Here you find 8 tellurium vacancies in crystals that contain selenium, each with its maximum shift of a host atom, outward shift of the neighbours and maximum gap near the Fermi level. These numbers come from PBE calculations run in GPAW.

```
crystal	crystal structure	defect	max. shift of a host atom (Å)	mean outward shift of neighbours (Å)	max. gap near the Fermi level (eV)
Mg3Cd3Te5Se	P3m1	Te vacancy (site 1 of 5), cell of 35 atoms	1.11	-0.446	0.95
Ga2TeSe	–	Te vacancy (site 3 of 3), sheet, cell of 35 atoms	0.59	-0.151	1.15
Bi2TeSe2	–	Te vacancy, sheet, cell of 34 atoms	0.15	-0.100	0.53
WTeSe	–	Te vacancy, sheet, cell of 35 atoms	0.22	-0.100	1.06
Bi4Te3Se3	–	Te vacancy (3-fold site), sheet, cell of 19 atoms	0.33	-0.091	0.48
BiSb3Te4Se2	–	Te vacancy (site 1 of 4), sheet, cell of 19 atoms	0.32	-0.080	0.42
GeBi2Te2Se2	–	Te vacancy (6-fold site), sheet, cell of 27 atoms	0.33	-0.079	0.20
Bi3SbTe3Se3	–	Te vacancy (next to 3 Bi), sheet, cell of 19 atoms	0.14	-0.059	0.41
```

Of all crystals here, the Te vacancy in GeBi2Te2Se2 comes out with the smallest maximum gap near the Fermi level, 0.20 eV. At the other end is the Te vacancy in Ga2TeSe, with 1.15 eV. The maximum gap near the Fermi level and the outward shift of the neighbours tend to move in opposite directions: where the maximum gap near the Fermi level is larger, the outward shift of the neighbours is usually smaller. The Te vacancy in Ga2TeSe and the Te vacancy in Mg3Cd3Te5Se go against this tendency. With a maximum gap near the Fermi level of 1.15 eV, the Te vacancy in Ga2TeSe is above the Te vacancy in Mg3Cd3Te5Se (0.95 eV), while the outward shift of the neighbours of the Te vacancy in Ga2TeSe, -0.151 Å, is larger than that of the Te vacancy in Mg3Cd3Te5Se, -0.446 Å. The 5 crystals that contain bismuth have a mean maximum gap near the Fermi level of 0.41 eV, while the others average 1.05 eV.